Below, 6 crystals of space group P-6m2 that contain oxygen are listed together with their elastic constant C12, elastic constant C44, elastic constant C13 and band gap. All values were computed in VASP with PBEsol.

```
crystal	C12 (GPa)	C44 (GPa)	C13 (GPa)	band gap (eV)
Ga2CuAgO4	89	20.9	94.2	0.431
CaPbO2	92	31.8	56.5	1.428
CdAgHCO3	92	5.6	52.0	1.564
LaScO3	104	23.9	51.9	1.468
SrCaO2	73	36.6	33.4	3.001
KSrCO3F	42	15.9	18.7	4.158
```

Elastic constant C13 and band gap are negatively correlated in this set: crystals whose elastic constant C13 is higher mostly have a smaller band gap. Compared with LaScO3, CdAgHCO3 combines a higher elastic constant C13 (52.0 GPa versus 51.9 GPa) with a larger band gap (1.564 eV versus 1.468 eV), contrary to the tendency stated above. KSrCO3F and Ga2CuAgO4 mark the two ends of the band gap range, at 4.158 eV and 0.431 eV respectively.